Effective hole mass and lattice parameter a in crystals of space group P31m

Listed below are 9 crystals of space group P31m with their effective hole mass and lattice parameter a, as computed with r2SCAN+D3(BJ) in the unnamed plane-wave code. The mean atomic mass given in the table derives from the formula alone.

| crystal | mean atomic mass (u) | hole mass (mₑ) | a (Å) |
|---|---|---|---|
| B6SbP5 | 28.46 | 0.36 | 5.642 |
| Al3Ga2InP6 | 43.42 | 0.34 | 6.738 |
| Ga6AsN5 | 46.94 | 0.40 | 5.726 |
| AlGa2In3P6 | 58.06 | 0.29 | 6.903 |
| B6Sb5P | 58.72 | 0.29 | 6.223 |
| Al3In3SbAs3P2 | 69.49 | 0.23 | 7.162 |
| Ga12Te9Se2S | 90.63 | 0.29 | 6.901 |
| Zn3Hg3TeSe3S2 | 102.21 | 0.15 | 7.121 |
| Zn3Hg3Te2Se3S | 110.17 | 0.14 | 7.292 |

Of the crystals listed, Ga6AsN5 has the largest effective hole mass (0.40 mₑ) and Zn3Hg3Te2Se3S the smallest (0.14 mₑ). Where the lattice parameter a is larger, the effective hole mass is mostly smaller. Al3Ga2InP6 departs from this tendency: its lattice parameter a is larger than that of B6Sb5P (6.738 Å against 6.223 Å), yet its effective hole mass is larger (0.34 mₑ against 0.29 mₑ). Averaged over the 3 crystals that contain sulfur, the effective hole mass is 0.19 mₑ. Over the other crystals it is 0.32 mₑ.